**Formation energies of crystals that contain zirconium**

The table below lists the formation energies of 15 crystals that contain zirconium, which we calculate with PBEsol in Quantum ESPRESSO. The formula gives the mean atomic mass, so no calculation enters it.

| crystal | structure | mean atomic mass (u) | formation energy (eV/atom) |
|---|---|---|---|
| Sr2ZrRuO6 | P4/mmm | 46.4 | −2.6000 |
| ZrTiSe4 | P-4m2 | 75.8 | −0.9306 |
| ZrTaC2 | R-3m | 74.0 | −0.8606 |
| Zr3HfS8 | P-4m2 | 59.1 | −1.4078 |
| Zr6CN5 | C2/m | 52.4 | −1.8255 |
| ZrHf2Ti2N5 | I4/mmm | 61.4 | −1.9179 |
| Zr2HfGeO8 | Pm | 46.8 | −2.9247 |
| Zr2W3Si4 | C2/m | 94.0 | −0.1080 |
| Zr2Cu3Ag | P3m1 | 80.2 | 0.1525 |
| Zr2VW3 | Cmmm | 130.8 | 0.1153 |
| Zr3TiH8 | I4/mmm | 27.5 | −0.6533 |
| ZrHf2GeO8 | C2/m | 54.1 | −2.9066 |
| ZrW5N6 | C2/m | 91.2 | −0.3755 |
| Zr3HfS8 | I-42m | 59.1 | −1.4187 |
| ZrGeO4 | P-4m2 | 38.0 | −2.3974 |

The formation energy ranges from −2.9247 eV/atom for Zr2HfGeO8 to 0.1525 eV/atom for Zr2Cu3Ag. The table shows a tendency for mean atomic mass and formation energy to rise together. Compare ZrHf2Ti2N5 with Zr3TiH8: ZrHf2Ti2N5 has the higher mean atomic mass, 61.4 u against 27.5 u, while its formation energy of −1.9179 eV/atom is lower than the −0.6533 eV/atom of Zr3TiH8. Averaging the formation energy gives −2.7072 eV/atom over the 4 crystals that contain oxygen and −0.8391 eV/atom over the others.